**Density and volume per atom of crystals that contain iridium**

Here are calculated density and volume per atom for 9 crystals that contain iridium. The calculations were done with PBE in VASP. The mean atomic mass is not a calculated result. It follows from the formula.

```
crystal     structure  density (g/cm³)  volume per atom (Å³)  mean atomic mass (u)
Pt2Ir    antifluorite             17.6                  18.3                 194.1
RbIr3      Cu3Au type             15.3                  18.0                 165.5
Rh5Ir           P-62m             13.8                  14.1                 117.8
Ni2Ir    antifluorite             11.5                  14.9                 103.2
BaIr2          P6/mmm             11.0                  26.4                 173.9
NaIr        CsCl type             10.6                  16.9                 107.6
Zn2Ir    antifluorite             10.4                  17.3                 107.7
Sc3Ir       ReO3 type              4.1                  33.3                  81.8
Al4Ir        P6_3/mmc              3.7                  26.7                  60.0
```

Crystals with a higher mean atomic mass mostly have a higher density as well, though not in every case. One case against the trend: for BaIr2 the mean atomic mass is 173.9 u and the density is 11.0 g/cm³, for Rh5Ir the mean atomic mass is 117.8 u and the density is 13.8 g/cm³. The higher mean atomic mass here comes with the lower density. Volume per atom: 26.4 Å³ for BaIr2, 14.1 Å³ for Rh5Ir. This is why BaIr2 ends up less dense despite its heavier atoms. Density is mass per atom divided by volume per atom, and the volume ratio wins. Zn2Ir and Ni2Ir likewise do not fit. Of the two, Zn2Ir has the higher mean atomic mass, 107.7 u as opposed to 103.2 u, yet I get a density of 10.4 g/cm³ for Zn2Ir, which is lower than the 11.5 g/cm³ of Ni2Ir. Zn2Ir is less dense than Ni2Ir even though its atoms are heavier. The reason is that they take up more room, with a volume per atom of 17.3 Å³ against 14.9 Å³. Density is mean atomic mass over volume per atom, so the larger volume outweighs the extra mass. The highest density in the table belongs to Pt2Ir (17.6 g/cm³), the lowest to Al4Ir (3.7 g/cm³). Compared with measurement, PBE volumes are usually slightly larger, and the densities correspondingly slightly smaller.